**Debye temperature, maximum zone-centre phonon frequency without LO shift and longitudinal speed of sound of crystals of three elements**

Each row of the table is one of 11 crystals of three elements, and the columns give the Debye temperature, maximum zone-centre phonon frequency without LO shift and longitudinal speed of sound. These values were obtained by calculation with PBE in VASP.

```
crystal         structure  elastic Debye temperature (K)  max. phonon at Γ, no LO shift (cm⁻¹)  longitudinal speed of sound (km/s)
Al2InN3            Cmc2_1                          642.0                                   697                                 7.9
ZrGeO4               Pmmm                          607.4                                   833                                 7.6
CaSnO3   cubic perovskite                          558.1                                   707                                 7.1
Si2PbN4             I-42d                          520.1                                   890                                 6.6
VMoH                   Cm                          504.1                                  1487                                 6.5
Mo2AsP             Pmn2_1                          464.6                                   383                                 6.3
HfWO4                P2_1                          447.4                                   738                                 5.9
WSiAs              P4/nmm                          371.7                                   433                                 5.2
Li2LaAl           Heusler                          319.5                                   323                                 4.6
GaAlSb2               R3m                          263.5                                   307                                 4.3
CsBaI3   cubic perovskite                           94.9                                   114                                 2.2
```

- For maximum zone-centre phonon frequency without LO shift, the table runs from 114 cm⁻¹ for CsBaI3 up to 1487 cm⁻¹ for VMoH.
- In this table, Debye temperature and maximum zone-centre phonon frequency without LO shift tend to move in the same direction, with a higher Debye temperature in most cases pairing with a higher maximum zone-centre phonon frequency without LO shift.
- Not every pair follows this rule. Al2InN3 has a higher Debye temperature than VMoH (642.0 K against 504.1 K), yet its maximum zone-centre phonon frequency without LO shift is lower: 697 cm⁻¹ against 1487 cm⁻¹.